Calculated mean nearest-neighbour distance and surface energy for films that contain cobalt

Each of the 16 films that contain cobalt in the table was calculated with SevenNet-0 in SevenNet 0.13.0, and the columns give the mean nearest-neighbour distance and surface energy that came out.

| crystal | crystal structure | film | mean nearest-neighbour distance (Å) | surface energy (J/m²) |
|---|---|---|---|---|
| TiCoO3(0001) | R-3 | 9.3 Å | 1.911 | 0.611 |
| CoNiSiGe(100) | P2_1 | 4.6 Å | 2.289 | 0.940 |
| ScCoSn(110) | Fmmm | 6.8 Å | 2.576 | 1.039 |
| FeCo2(0001) | P-3m1 | 18.2 Å | 2.382 | 1.275 |
| CoNiPt2(110) | Pmmm | 8.6 Å | 2.549 | 1.655 |
| FeCo2Ge(110) | Heusler | 6.0 Å | 2.429 | 1.798 |
| CoCu(11-20) | WC type | 8.6 Å | 2.394 | 1.847 |
| Co2Si(010) | Pnma | 7.4 Å | 2.307 | 1.918 |
| HfCoNiSi2(100) | I-4m2 | 3.7 Å | 2.359 | 1.999 |
| CoMo(101) | P4/mmm | 4.3 Å | 2.508 | 2.027 |
| Fe3Co2Pt(110) | P4/mmm | 5.9 Å | 2.473 | 2.055 |
| ZrCo2Si2(100) | I4/mmm | 3.7 Å | 2.366 | 2.143 |
| CoNi(10-10) | R-3m | 3.5 Å | 2.378 | 2.187 |
| CoNiB(110) | Fmmm | 3.6 Å | 1.988 | 2.266 |
| CoPt(11-20) | R-3m | 5.3 Å | 2.510 | 2.281 |
| CoRu(11-20) | R-3m | 6.5 Å | 2.433 | 2.869 |

The surface energy spans the range from 0.611 J/m² for TiCoO3(0001) to 2.869 J/m² for CoRu(11-20). In this table the surface energy and the mean nearest-neighbour distance show no clear relation to each other. The surface energy of CoNiB(110) (2.266 J/m²) is very close to that of CoPt(11-20) (2.281 J/m²), while the mean nearest-neighbour distance is clearly different: 1.988 Å for CoNiB(110) and 2.510 Å for CoPt(11-20).